The table below lists 16 films with (001) faces that contain nickel with their mean nearest-neighbour distance and surface energy, all calculated with SevenNet-l3i5 in SevenNet 0.13.0.

```
crystal        crystal structure    film  mean nearest-neighbour distance (Å)  surface energy (J/m²)
HfNi(001)                   Cmcm   6.0 Å                               2.5909                  1.486
TaNi3(001)                  Pmmn  13.5 Å                               2.5032                  2.246
NiCu2(001)                I4/mmm   5.3 Å                               2.4844                  1.463
VNi2(001)                   Immm  11.3 Å                               2.4815                  2.617
Ni4Pd(001)                  C2/m  15.9 Å                               2.4709                  2.401
FeCoNi(001)                 P2/m  12.3 Å                               2.4618                  1.244
NiRuGe2(001)                P2_1  14.2 Å                               2.4396                  1.481
Co5Ni(001)                  P2/m   6.0 Å                               2.4373                  2.492
Al4Ni3(001)                 C2/m  13.6 Å                               2.3845                  1.539
NiRuSi2(001)                P2_1   4.6 Å                               2.3656                  1.601
NiGe(001)                   Pnma  11.7 Å                               2.3636                  0.991
Ni3Se4(001)                 C2/m  15.8 Å                               2.3615                  0.664
NiAsSe(001)                P2_13   5.9 Å                               2.3609                  0.427
NiRuSiGe(001)               P2_1   4.8 Å                               2.3444                  1.188
Ni2SiGe(001)              P2_1/m  17.0 Å                               2.3136                  0.991
NiWO4(001)                  P2/c   9.9 Å                               1.8738                  1.122
```

Crystals with a larger mean nearest-neighbour distance mostly have a higher surface energy as well, although this is a tendency rather than a strict rule. An exception appears with HfNi(001) and Co5Ni(001). The surface energy of HfNi(001) is lower (1.486 J/m², against 2.492 J/m² for Co5Ni(001)), even though HfNi(001) has the larger mean nearest-neighbour distance (2.5909 Å, against 2.4373 Å).